The band gaps of crystals that contain barium

Calculated values of the band gaps are given below for 8 crystals that contain barium. They were obtained with optB88-vdW, using VASP. The structures used here had previously been relaxed with r2SCAN. The mean atomic mass given in the table is not a result of the calculations but follows directly from the formula.

| crystal | band gap (eV) | mean atomic mass (u) |
|---|---|---|
| BaSi (Cmcm) | 0.000 | 82.7 |
| BaHf2PbO6 (P4/mmm) | 3.496 | 79.8 |
| BaAlGe (P-6m2) | 0.000 | 79.0 |
| BaHf2SnO6 (P4/mmm) | 3.253 | 70.9 |
| BaZrN2 (R-3m) | 0.000 | 64.1 |
| BaAlSi (P-6m2) | 0.000 | 64.1 |
| Ba2ScTaO6 (P4/mmm) | 1.114 | 59.7 |
| BaSrZr2O6 (Pmm2) | 3.328 | 50.3 |

Within this set of crystals, the band gap shows no evident dependence on the mean atomic mass. Although BaHf2PbO6 and BaAlGe hardly differ in the mean atomic mass, at 79.8 u and 79.0 u, a clear difference is seen in the band gap, at 3.496 eV and 0.000 eV.